Crystals of space group Pm-3m with their calculated band gap and density

Below are 11 crystals of space group Pm-3m with their band gap and density. The values come from PBEsol calculations run in Quantum ESPRESSO 7.5.

| crystal | band gap (eV) | density (g/cm³) |
|---|---|---|
| Cs3KCl4 | 4.707 | 3.101 |
| Na4H3F | 3.652 | 1.771 |
| Li8Se3S | 2.809 | 2.658 |
| CaMg3S4 | 2.376 | 2.664 |
| K3NaH4 | 2.044 | 1.501 |
| Rb3AgCl4 | 1.810 | 3.392 |
| Ca4Te3S | 1.456 | 4.096 |
| Sr3AsBr3 | 1.376 | 4.066 |
| VCo3N | 0.000 | 7.929 |
| Sc4SeS3 | 0.000 | 4.167 |
| NbO | 0.000 | 7.371 |

The band gap mostly runs against the density. A higher density usually comes with a smaller band gap. Not every crystal fits. Cs3KCl4 has the higher density (3.101 g/cm³, against 1.501 g/cm³ for K3NaH4) but the larger band gap (4.707 eV, against 2.044 eV).